This entry collects calculated values of the elastic constant C33, elastic constant C11 and shear modulus for 8 crystals of two elements. All calculations were carried out in the unnamed code at the PBEsol level.

```
crystal            C33 (GPa)  C11 (GPa)  shear modulus (GPa)
LiCu2 (CdI2 type)     176.97     184.61                 36.9
Nb3Cu2 (I4/mmm)       299.25     245.13                 62.7
BaCl2 (P-62m)          54.47      60.07                 15.7
WS3 (P4/ncc)           12.78     148.80                 20.4
Si3P4 (P31c)          131.95     116.30                 34.1
BaAs (P-6m2)           52.58      67.33                 16.5
Ba2Sb (I4/mmm)         69.01      42.68                 15.8
V2Co (I4/mcm)         401.84     325.31                 71.3
```

At the upper end of the shear modulus values stands V2Co, with 71.3 GPa. At the lower end stands BaCl2, with 15.7 GPa. For most pairs of crystals in the table, the one with the higher elastic constant C11 also has the higher shear modulus.

The tendency does not hold for BaCl2 and Ba2Sb. With an elastic constant C11 of 60.07 GPa, BaCl2 exceeds Ba2Sb (42.68 GPa) in this respect, but its shear modulus of 15.7 GPa is lower than that of Ba2Sb, which is 15.8 GPa. Separating the 3 crystals that contain barium from the others gives mean shear modulus values of 16.0 GPa and 45.1 GPa respectively.